The work function and density of states near the Fermi level of films that contain ruthenium

The following table contains the work function and density of states near the Fermi level of 8 films that contain ruthenium. These values were obtained by calculation with r2SCAN, run in the unnamed plane-wave code. Before these calculations, the structures had been relaxed using PBEsol.

| crystal | crystal structure | film | work function (eV) | DOS within 0.2 eV of the Fermi level (states/eV per atom) |
|---|---|---|---|---|
| NiRu(110) | P4/mmm | 7.2 Å | 5.0 | 1.57 |
| Ni5Pd3Ru2(110) | – | 9 Å, Ru at the surface | 4.9 | 0.98 |
| FeCo4Ru(001) | – | 8 Å, Ru at the surface | 5.2 | 0.87 |
| TaNb3Ru4(010) | Cmmm | 17.8 Å | 4.4 | 0.77 |
| Al2NiRu(110) | – | 10 Å, Al at the surface | 4.9 | 0.47 |
| CoRuSi4(110) | C2/m | 7.1 Å | 4.8 | 0.42 |
| Al4NiIr2Ru(10-10) | R-3m | 6.0 Å | 4.6 | 0.41 |
| Al5Cu3Ru2(110) | C2/m | 11.9 Å | 4.6 | 0.36 |

The density of states near the Fermi level and the work function generally rose together: a higher density of states near the Fermi level mostly went with a larger work function. One exception was TaNb3Ru4(010), whose density of states near the Fermi level of 0.77 states/eV per atom was higher than the 0.42 states/eV per atom of CoRuSi4(110), while its work function, 4.4 eV, was smaller than that of CoRuSi4(110), 4.8 eV. The largest work function in the table was that of FeCo4Ru(001) (5.2 eV), and the smallest was that of TaNb3Ru4(010) (4.4 eV).